The table lists the formation energy, mean nearest-neighbour distance, lattice parameter c and density of states near the Fermi level of 12 crystals of space group Pmma. All values were calculated with r2SCAN in GPAW 26.7.0.

\begin{tabular}{lrrrr}
\hline
crystal & formation energy (eV/atom) & mean nearest-neighbour distance (Å) & c (Å) & DOS within 0.2 eV of the Fermi level (states/eV per atom) \\
\hline
AgW & 0.72 & 2.6890 & 5.23 & 0.655 \\
AgMo & 0.53 & 2.6705 & 5.26 & 0.775 \\
NbHg & 0.22 & 2.8965 & 5.28 & 0.778 \\
GeSn & 0.07 & 2.5960 & 6.16 & 0.060 \\
PtW & -0.22 & 2.7427 & 4.98 & 0.576 \\
NbRh & -0.43 & 2.7468 & 4.90 & 0.951 \\
Ti2SiGe & -0.45 & 2.6002 & 6.16 & 0.379 \\
TiPd & -0.55 & 2.7265 & 4.87 & 1.041 \\
NbIr & -0.56 & 2.7625 & 4.90 & 0.903 \\
NbPt & -0.67 & 2.7870 & 5.04 & 0.807 \\
Pb2SO & -0.69 & 2.6837 & 6.57 & 0.031 \\
TaNbN2 & -1.28 & 2.2053 & 5.13 & 0.163 \\
\hline
\end{tabular}

Crystals with a larger lattice parameter c mostly have a lower density of states near the Fermi level. An exception is NbHg. Its lattice parameter c of 5.28 Å is larger than the 4.98 Å of PtW. Its density of states near the Fermi level of 0.778 states/eV per atom is higher than the 0.576 states/eV per atom of PtW. AgMo and TaNbN2 are another exception. AgMo has the larger lattice parameter c, with 5.26 Å against 5.13 Å. Yet its density of states near the Fermi level is higher than that of TaNbN2, with 0.775 states/eV per atom against 0.163 states/eV per atom.